**C-axis Drude plasma energy and Poisson's ratio of crystals that contain niobium**

This table gives calculated values of the c-axis Drude plasma energy and Poisson's ratio for 12 crystals that contain niobium. All calculations were carried out with PBEsol in VASP.

| crystal | structure | c-axis Drude plasma energy (eV) | Poisson's ratio |
|---|---|---|---|
| NbV | P4/nmm | 7.127 | 0.429 |
| TiNb3 | P4/mmm | 6.761 | 0.449 |
| HfNbCN | P3m1 | 4.356 | 0.261 |
| TaNbSi | P3m1 | 4.355 | 0.394 |
| Ti2NbCN2 | I4mm | 4.239 | 0.226 |
| Hf2NbC2N | P3m1 | 4.042 | 0.219 |
| Hf2NbCN2 | I4mm | 3.813 | 0.243 |
| TiNbN | P3m1 | 2.747 | 0.289 |
| NbWSi4 | P4/mmm | 2.288 | 0.178 |
| TaNb2CN2 | P3m1 | 2.140 | 0.237 |
| NbN | WC type | 1.420 | 0.225 |
| Nb2WCN2 | P3m1 | 1.212 | 0.228 |

The c-axis Drude plasma energy and the Poisson's ratio broadly move together. A crystal with a higher c-axis Drude plasma energy will usually have a higher Poisson's ratio, though not always. Hf2NbC2N and TaNb2CN2 go against this tendency. The c-axis Drude plasma energy is higher for Hf2NbC2N (4.042 eV) than for TaNb2CN2 (2.140 eV), whereas the Poisson's ratio of Hf2NbC2N, 0.219, is lower than that of TaNb2CN2, 0.237. Comparing Ti2NbCN2 with TiNbN gives another counter-example: the c-axis Drude plasma energy of Ti2NbCN2 is 4.239 eV and that of TiNbN is 2.747 eV, so Ti2NbCN2 has the higher c-axis Drude plasma energy, but its Poisson's ratio is lower, at 0.226 against 0.289.